The table lists electron affinity, minimum direct gap and surface energy for 11 films with (10-10) faces. We compute every value with r2SCAN, running the unnamed code.

```
crystal         crystal structure    film  electron affinity (eV)  minimum direct gap (eV)  surface energy (J/m²)
LaYO3(10-10)                  R32   3.5 Å                    1.45                      3.9                   0.77
Ga2InP3(10-10)             P6_3mc   3.4 Å                    3.25                      2.3                   0.54
AcN(10-10)               wurtzite  11.0 Å                    1.60                      0.7                   0.77
ZnO(10-10)               wurtzite   8.5 Å                    4.47                      1.4                   1.10
InN(10-10)               wurtzite  12.4 Å                    4.86                      0.4                   1.44
ThNa2F6(10-10)              P-62m   5.2 Å                    0.96                      7.2                   0.36
MgTe(10-10)             NiAs type   7.2 Å                    3.90                      2.4                   0.44
InP(10-10)               wurtzite  10.7 Å                    3.99                      1.4                   0.63
CdSe(10-10)              wurtzite   7.6 Å                    4.22                      1.7                   0.32
ScGaN2(10-10)                R-3m   4.5 Å                    2.79                      0.3                   2.39
GaP(10-10)               wurtzite   6.6 Å                    3.77                      2.0                   0.76
```

Of all these crystals, CdSe(10-10) shows the lowest surface energy at 0.32 J/m², while ScGaN2(10-10) reaches 2.39 J/m², the highest surface energy here. The table shows a clear tendency. Crystals whose minimum direct gap is larger mostly have a surface energy that is lower. One exception shows up with LaYO3(10-10) and CdSe(10-10): LaYO3(10-10) has the larger minimum direct gap (3.9 eV against 1.7 eV), and still its surface energy is higher, 0.77 J/m² against 0.32 J/m². Group the 3 crystals that contain nitrogen together, and their mean surface energy comes to 1.53 J/m². The rest come to 0.61 J/m².